Minimum direct gap, density and mean nearest-neighbour distance across crystals that contain titanium

Table entries give the minimum direct gap, density and mean nearest-neighbour distance for 8 crystals that contain titanium. These values come from PBE+SOC calculations carried out in SIESTA 5.4.2. The column of mean atomic masses is derived from the formula, not from the calculations.

| crystal | minimum direct gap (eV) | density (g/cm³) | mean atomic mass (u) | mean nearest-neighbour distance (Å) |
|---|---|---|---|---|
| SrTiO3 (P4mm) | 2.34 | 5.0 | 37 | 2.086 |
| SrTiO3 (R3m) | 2.54 | 5.0 | 37 | 2.065 |
| SrTiO3 (cubic perovskite) | 2.16 | 5.0 | 37 | 2.132 |
| SrTiO3 (Amm2) | 2.46 | 5.0 | 37 | 2.068 |
| BaTiO3 (P4mm) | 2.25 | 5.8 | 47 | 2.097 |
| BaTiO3 (Amm2) | 2.73 | 5.8 | 47 | 2.074 |
| BaTiO3 (cubic perovskite) | 1.82 | 5.9 | 47 | 2.180 |
| BaTiO3 (R3m) | 2.89 | 5.8 | 47 | 2.061 |

The mean nearest-neighbour distance ranges from 2.061 Å for BaTiO3 (R3m) to 2.180 Å for BaTiO3 (cubic perovskite). The mean nearest-neighbour distance and the minimum direct gap tend to move in opposite directions. The tendency does not hold for BaTiO3 (Amm2) and SrTiO3 (R3m). Of the two, BaTiO3 (Amm2) has the larger mean nearest-neighbour distance, at 2.074 Å compared with 2.065 Å. Its minimum direct gap, however, is larger: 2.73 eV compared with 2.54 eV.